Calculated minimum optical phonon frequency, elastic constant C33, longitudinal speed of sound and elastic constant C13 in crystals of space group P-3m1

This table covers 12 crystals of space group P-3m1. For each crystal it gives minimum optical phonon frequency, elastic constant C33, longitudinal speed of sound and elastic constant C13, as calculated with MACE-MPA-0 in MACE.

<table>
<tr><th>crystal</th><th>min. optical phonon at Γ (cm⁻¹)</th><th>C33 (GPa)</th><th>longitudinal speed of sound (km/s)</th><th>C13 (GPa)</th></tr>
<tr><td>TiMo3N4</td><td>107.08</td><td>795.42</td><td>8.820</td><td>249.33</td></tr>
<tr><td>HfTa2C3</td><td>100.76</td><td>637.99</td><td>6.886</td><td>217.82</td></tr>
<tr><td>CrRe2</td><td>59.54</td><td>370.09</td><td>4.403</td><td>162.37</td></tr>
<tr><td>Zr3C2N</td><td>127.90</td><td>488.32</td><td>8.693</td><td>145.85</td></tr>
<tr><td>Ti4Nb2CN5</td><td>89.14</td><td>491.99</td><td>9.120</td><td>145.09</td></tr>
<tr><td>YGa2InO6</td><td>90.40</td><td>235.41</td><td>6.566</td><td>127.84</td></tr>
<tr><td>CoNiSn2</td><td>138.66</td><td>138.01</td><td>4.435</td><td>90.49</td></tr>
<tr><td>AlGa3Au4O8</td><td>25.42</td><td>376.74</td><td>4.681</td><td>88.70</td></tr>
<tr><td>PdPtTe2</td><td>38.34</td><td>147.54</td><td>3.569</td><td>84.80</td></tr>
<tr><td>Sc2InN3</td><td>100.39</td><td>282.59</td><td>7.486</td><td>83.00</td></tr>
<tr><td>Mg2GeO4</td><td>122.03</td><td>308.12</td><td>6.908</td><td>56.80</td></tr>
<tr><td>La3Sb2S</td><td>65.73</td><td>82.13</td><td>3.996</td><td>42.08</td></tr>
</table>

At 9.120 km/s, Ti4Nb2CN5 has the highest longitudinal speed of sound in the table. At the other end stands PdPtTe2, with 3.569 km/s. The table shows a tendency. As the longitudinal speed of sound grows, the elastic constant C33 mostly grows as well.

One exception is YGa2InO6. Its longitudinal speed of sound of 6.566 km/s exceeds the 4.403 km/s of CrRe2. Its elastic constant C33, 235.41 GPa, is nevertheless lower than the 370.09 GPa of CrRe2. Averaged over the 4 crystals that contain nitrogen, the longitudinal speed of sound is 8.530 km/s. Averaged over the others, it is 5.181 km/s. For HfTa2C3 the longitudinal speed of sound is 6.886 km/s, close to the 6.908 km/s of Mg2GeO4. The elastic constant C33 of HfTa2C3, 637.99 GPa, differs clearly from the 308.12 GPa of Mg2GeO4.